The table lists maximum atomic spin moments for 6 crystals that contain sulfur, calculated with r2SCAN in Quantum ESPRESSO. Relaxation of the structures was done earlier with PBE+D3(BJ). Unlike the other columns, the mean atomic mass follows from the formula alone.

| crystal | structure | max. spin moment of an atom (μB) | mean atomic mass (u) |
|---|---|---|---|
| TaReS4 | P-6m2 | 0.00 | 82.57 |
| NbReS4 | P-6m2 | 0.49 | 67.89 |
| VWS4 | P-3m1 | 0.96 | 60.50 |
| RuS2 | CdI2 type | 0.94 | 55.06 |
| NbMnS4 | P-6m2 | 3.14 | 46.01 |
| NiPS3 | C2/m | 1.37 | 37.17 |

The maximum atomic spin moment spans from 0.00 μB for TaReS4 to 3.14 μB for NbMnS4. Where the mean atomic mass is higher, the maximum atomic spin moment is usually smaller. Compared with RuS2, VWS4 has a higher mean atomic mass (60.50 u, 55.06 u) and still a larger maximum atomic spin moment (0.96 μB, 0.94 μB).